# Calculated formation energy and minimum direct gap of crystals that contain sodium

Here are the calculated formation energy and minimum direct gap of 19 crystals that contain sodium. Method: PBEsol, run in Quantum ESPRESSO 7.5.

<table>
<tr><th>crystal</th><th>structure</th><th>formation energy (eV/atom)</th><th>minimum direct gap (eV)</th></tr>
<tr><td>NaAlGe</td><td>half-Heusler</td><td>-0.0291</td><td>0.232</td></tr>
<tr><td>NaCu7O4</td><td>P2/m</td><td>-0.5013</td><td>0.748</td></tr>
<tr><td>Na3LiGe4</td><td>Pnma</td><td>-0.1922</td><td>0.973</td></tr>
<tr><td>Na2O</td><td>rutile</td><td>-1.1748</td><td>1.038</td></tr>
<tr><td>K5NaSe3</td><td>P-62m</td><td>-0.9111</td><td>1.164</td></tr>
<tr><td>NaAgH2O2</td><td>Pma2</td><td>-0.9208</td><td>1.371</td></tr>
<tr><td>NaAgO</td><td>I4/mmm</td><td>-0.7935</td><td>1.432</td></tr>
<tr><td>NaLiIn2Se4</td><td>I-4</td><td>-0.7894</td><td>1.518</td></tr>
<tr><td>NaV4SbO12</td><td>P-1</td><td>-2.2186</td><td>1.527</td></tr>
<tr><td>Na2NbBiO6</td><td>R3</td><td>-1.8263</td><td>1.582</td></tr>
<tr><td>NaLiLa2Sn4O12</td><td>Pm</td><td>-2.2189</td><td>2.329</td></tr>
<tr><td>Na2PtF6</td><td>P-3m1</td><td>-2.0191</td><td>2.391</td></tr>
<tr><td>NaN3</td><td>P4/mmm</td><td>-0.0931</td><td>2.626</td></tr>
<tr><td>NaVZnO4</td><td>Cmcm</td><td>-2.0669</td><td>3.261</td></tr>
<tr><td>NaLiSc2Hf4O12</td><td>Pm</td><td>-3.3169</td><td>4.072</td></tr>
<tr><td>NaBrO3</td><td>P2_13</td><td>-0.6553</td><td>4.389</td></tr>
<tr><td>NaLiAl2O4</td><td>C2/m</td><td>-2.6726</td><td>5.542</td></tr>
<tr><td>NaBO2</td><td>I-42d</td><td>-2.2561</td><td>6.426</td></tr>
<tr><td>NaMgF3</td><td>Cmcm</td><td>-3.2087</td><td>6.731</td></tr>
</table>

Crystals with a higher formation energy mostly have a smaller minimum direct gap. NaN3 is an exception. Its formation energy is higher than that of Na2O (-0.0931 eV/atom against -1.1748 eV/atom), but its minimum direct gap is larger (2.626 eV against 1.038 eV). Compare NaLiLa2Sn4O12 and NaBO2. Their formation energy is almost the same, -2.2189 eV/atom and -2.2561 eV/atom, but the minimum direct gap differs: 2.329 eV against 6.426 eV.